This report covers 12 crystals of space group R-3m. Their bulk modulus, elastic constant C44 and shear modulus were obtained from SevenNet-l3i5+D3(BJ) calculations carried out with SevenNet 0.13.0.

```
crystal     bulk modulus (GPa)  C44 (GPa)  shear modulus (GPa)
Ge5SnN8                  213.7        116                  125
HfGe5N8                  205.9        118                  124
Sc8AlGaN10               210.5        113                  119
LiAsO2                   136.5         53                   45
Ba3Ta2O8                  70.8         20                   25
YAgF4                     71.0         14                   22
Sb2Se3                    48.1         31                   21
In2S3                     40.3         10                   18
Sb2Te3                    39.6         26                   17
Bi2Se3                    31.9         18                   15
Li3AgBr4                  33.9         11                   14
CsNaI2O8                  15.1          4                    7
```

Ge5SnN8 has the highest bulk modulus in the table, at 213.7 GPa, and CsNaI2O8 has the lowest bulk modulus, at 15.1 GPa. There is a tendency in the table: a higher shear modulus mostly comes with a higher bulk modulus. An example that breaks the trend is HfGe5N8, which has a higher shear modulus than Sc8AlGaN10 (124 GPa and 119 GPa) but a bulk modulus that is lower (205.9 GPa and 210.5 GPa). Averaged over the 3 crystals that contain nitrogen, the bulk modulus is 210.0 GPa. For the remaining crystals the average is 54.1 GPa.